Sheets that contain scandium compared by mean nearest-neighbour distance and layer spacing

With PET-OMAD-S+D3(BJ) in UPET 0.3.1, we calculate the mean nearest-neighbour distance and layer spacing of 6 sheets that contain scandium and list them below.

| crystal | form | mean nearest-neighbour distance (Å) | layer spacing (Å) |
|---|---|---|---|
| ScSbTe2Se | parallel, Se over Sc | 2.81 | 9.80 |
| ScBiTeSe2 | parallel, Te over Se | 2.80 | 10.27 |
| ScSbTeSe2 | 3 layers | 2.76 | 9.44 |
| YScCl6 | 2 layers | 2.49 | 5.76 |
| ScNbP2Br2 | 2 layers | 2.49 | 5.70 |
| ScGaS3 | 3 layers | 2.32 | 8.66 |

The layer spacing is largest for ScBiTeSe2 and smallest for ScNbP2Br2: 10.27 Å against 5.70 Å. The layer spacing and the mean nearest-neighbour distance mostly go up together in this table. ScGaS3 and ScNbP2Br2 break the tendency. The layer spacing is larger for ScGaS3 (8.66 Å, against 5.70 Å), while the mean nearest-neighbour distance is smaller for ScGaS3 (2.32 Å, against 2.49 Å). On average, the layer spacing is 9.84 Å for the 3 crystals that contain selenium and 6.71 Å for the others.